Calculated density of states near the Fermi level, distance to the site's neighbours and change in volume per atom of point defects in crystals that contain tellurium

Below are 7 point defects in crystals that contain tellurium. For each one the density of states near the Fermi level, distance to the site's neighbours and change in volume per atom were calculated with r2SCAN+rVV10, using VASP 6.6.1.

| crystal | crystal structure | defect | DOS within 0.4 eV of the Fermi level (states/eV per atom) | mean distance to neighbours (Å) | change in volume (%) |
|---|---|---|---|---|---|
| TiMoTe2Se2 | P3m1 | 25% I | 0.59 | 2.8280 | 0.4 |
| Sb2Te3 | Immm | 8.33% Bi | 0.56 | 3.1555 | 0.2 |
| Te | P4/mmm | 12.5% Se | 0.53 | 3.1112 | −2.6 |
| HfTe2 | CdI2 type | 25% Ta, −2.4% biaxial strain in the (0001) plane | 0.34 | 2.8159 | −0.5 |
| SiTe2 | CdI2 type | 11.1% Au | 0.34 | 2.7685 | −0.2 |
| Sc2GeTe4 | R3m | 25% P | 0.24 | 2.4676 | −9.4 |
| Cd2TeSe | P4/nmm | 25% Ga | 0.14 | 2.9458 | −2.1 |

Sort the crystals by change in volume per atom. The density of states near the Fermi level then mostly grows as well. So a larger change in volume per atom tends to mean a higher density of states near the Fermi level. Compare HfTe2 with 25% Ta and Te with 12.5% Se. The change in volume per atom is larger for HfTe2 with 25% Ta, −0.5 % against −2.6 %. Still, the density of states near the Fermi level of HfTe2 with 25% Ta is lower, 0.34 states/eV per atom against 0.53 states/eV per atom. Of all the crystals, TiMoTe2Se2 with 25% I has the highest density of states near the Fermi level. It is 0.59 states/eV per atom. At the other end stands Cd2TeSe with 25% Ga, with 0.14 states/eV per atom.